The values of density, volume per atom and formation energy in the table come from SevenNet-0 calculations in SevenNet 0.13.0 on 10 crystals of space group Pm-3m that contain oxygen. We derive the mean atomic mass from the formula, not from the calculations.

```json
[
  {"crystal": "Li3OF", "density (g/cm³)": 1.87, "volume per atom (Å³)": 9.9, "formation energy (eV/atom)": -2.0781, "mean atomic mass (u)": 11.16},
  {"crystal": "MgZn3O4", "density (g/cm³)": 5.87, "volume per atom (Å³)": 10.1, "formation energy (eV/atom)": -1.6936, "mean atomic mass (u)": 35.56},
  {"crystal": "Ca3ZnO4", "density (g/cm³)": 3.94, "volume per atom (Å³)": 13.1, "formation energy (eV/atom)": -2.5302, "mean atomic mass (u)": 31.20},
  {"crystal": "SrPb3O4", "density (g/cm³)": 8.85, "volume per atom (Å³)": 18.1, "formation energy (eV/atom)": -1.4270, "mean atomic mass (u)": 96.65},
  {"crystal": "Na3AuO", "density (g/cm³)": 4.69, "volume per atom (Å³)": 20.0, "formation energy (eV/atom)": -0.8556, "mean atomic mass (u)": 56.39},
  {"crystal": "Ca3GeO", "density (g/cm³)": 3.26, "volume per atom (Å³)": 21.3, "formation energy (eV/atom)": -1.5963, "mean atomic mass (u)": 41.77},
  {"crystal": "Ca3InO", "density (g/cm³)": 3.61, "volume per atom (Å³)": 23.1, "formation energy (eV/atom)": -1.5165, "mean atomic mass (u)": 50.21},
  {"crystal": "Sr3InO", "density (g/cm³)": 4.61, "volume per atom (Å³)": 28.3, "formation energy (eV/atom)": -1.3990, "mean atomic mass (u)": 78.74},
  {"crystal": "Ba3GeO", "density (g/cm³)": 5.07, "volume per atom (Å³)": 32.8, "formation energy (eV/atom)": -1.3316, "mean atomic mass (u)": 100.12},
  {"crystal": "Ba3InO", "density (g/cm³)": 5.29, "volume per atom (Å³)": 34.1, "formation energy (eV/atom)": -1.3025, "mean atomic mass (u)": 108.56}
]
```

The table places Ba3InO at the top in volume per atom, with 34.1 Å³, and Li3OF at the bottom, with 9.9 Å³. Where the volume per atom is larger, the mean atomic mass is usually higher too. Ca3InO and SrPb3O4 run against this tendency: Ca3InO has the larger volume per atom of the two (23.1 Å³ against 18.1 Å³), yet its mean atomic mass, 50.21 u, is lower than that of SrPb3O4, 96.65 u. Replacing the element by the next one down its group, as in Ca3InO 23.1 Å³, Sr3InO 28.3 Å³, Ba3InO 34.1 Å³, increases the volume per atom each time.